### Calculated band gaps for crystals that contain yttrium

The values in the table were obtained from PBEsol calculations in PySCF and cover the band gaps of 6 crystals that contain yttrium. Before these calculations, the structures were relaxed with LDA. The mean atomic mass in the table was not a result of the calculations but followed from the formula of each crystal.

| crystal | structure | band gap (eV) | mean atomic mass (u) |
|---|---|---|---|
| YScO3 | R3c | 4.61 | 36.4 |
| YSc2InO6 | R3 | 3.72 | 39.0 |
| Y2SO2 | P-3m1 | 2.87 | 48.4 |
| YInN2 | P3m1 | 0.53 | 57.9 |
| YNiSb | half-Heusler | 0.35 | 89.8 |
| YSn3 | Cu3Au type | 0.00 | 111.3 |

The band gap ranged from 0.00 eV for YSn3 to 4.61 eV for YScO3, so these two crystals had the smallest and the largest band gap in the set. The mean atomic mass and the band gap put the crystals in exactly opposite orders.